The density, band gap and mean nearest-neighbour distance in this table belong to 7 crystals of two elements and result from calculations with revM06 in VASP. The mean atomic mass is not a result of the calculations. It follows directly from the formula.

```
crystal              mean atomic mass (u)  density (g/cm³)  band gap (eV)  mean nearest-neighbour distance (Å)
Al2O3 (R-3c)                         20.4             4.04           10.6                                 1.85
Ga2O3 (R-3c)                         37.5             6.44            6.9                                 1.92
Mg2C (antifluorite)                  20.2             2.59            2.9                                 2.33
YN (rock salt)                       51.5             5.81            2.7                                 2.45
HgSe (wurtzite)                     139.8             7.86            1.2                                 2.67
Ca2C (antifluorite)                  30.7             2.45            2.2                                 2.73
HgTe (wurtzite)                     164.1             7.74            1.4                                 2.83
```

HgTe has the largest mean nearest-neighbour distance in the table, 2.83 Å, and Al2O3 has the smallest, 1.85 Å. The mean nearest-neighbour distance and the band gap mostly move in opposite directions: where the mean nearest-neighbour distance is larger, the band gap is usually smaller. Ca2C does not fit this tendency: its mean nearest-neighbour distance is larger than that of HgSe (2.73 Å against 2.67 Å), yet its band gap is larger, 2.2 eV against 1.2 eV.